**Table of mean nearest-neighbour distance and surface energy for films that contain aluminium**

The mean nearest-neighbour distance and surface energy given here for 8 films that contain aluminium come from CHGNet 0.3.0+D3(BJ) calculations in the chgnet package.

```
crystal,crystal structure,film,mean nearest-neighbour distance (Å),surface energy (J/m²)
AlSb(110),zinc blende,6.6 Å,2.625,0.54
Ga3AlAs4(11-20),P3m1,10.1 Å,2.429,0.52
Al4GaAs5(100),Imm2,4.0 Å,2.397,0.66
Al2Ga2SbAsP2(010),Cm,8.0 Å,2.379,0.62
Al2GaAsP2(11-20),P3m1,5.9 Å,2.346,0.75
AlP(10-10),wurtzite,10.1 Å,2.341,0.73
AlGa4InN6(010),Cm,4.9 Å,1.896,1.38
TaAlO4(001),P2/c,9.8 Å,1.867,1.45
```

The mean nearest-neighbour distance ranges from 1.867 Å for TaAlO4(001) to 2.625 Å for AlSb(110). Where the surface energy is higher, the mean nearest-neighbour distance is mostly smaller. AlSb(110) and Ga3AlAs4(11-20) run against the tendency. AlSb(110) has the higher surface energy, 0.54 J/m² against 0.52 J/m², yet the larger mean nearest-neighbour distance, 2.625 Å against 2.429 Å.